The table below lists the calculated work function and density of states near the Fermi level of 14 films that contain nickel, obtained with LDA in CP2K. The crystal structures had been relaxed beforehand with r2SCAN.

```
crystal         crystal structure    film  work function (eV)  DOS within 0.2 eV of the Fermi level (states/eV per atom)
NiSi(001)                   P2_13  11.2 Å                4.85                                                        0.4
CoNiGe2(010)               Pmc2_1  11.7 Å                4.47                                                        0.4
CoNiSi4(100)                 Pmmn   3.8 Å                4.81                                                        0.4
NiGe(001)                    Pnma  11.5 Å                4.42                                                        0.5
NiSb2(010)                   Pnnm   9.4 Å                4.71                                                        0.5
KNi2Sb2P2(100)               Immm   6.3 Å                4.09                                                        0.6
NiAg2Sn(100)               P4/nmm   4.2 Å                4.60                                                        0.6
In2Ni3Sb2(001)               C2/m   5.0 Å                4.44                                                        0.6
InNi(110)               CsCl type   6.6 Å                4.69                                                        0.7
LaNi2P2(100)               I4/mmm   7.9 Å                4.06                                                        0.7
InNi3Bi(11-20)              P-6m2   6.4 Å                4.65                                                        0.9
Ni3Ag2Sn2(010)                 Cm   4.0 Å                4.70                                                        0.9
Ni3Si(311)             Cu3Au type   4.2 Å                5.06                                                        1.0
VNi2(100)                    Immm   5.0 Å                4.61                                                        1.5
```

The density of states near the Fermi level does not follow the work function in any clear way across this set.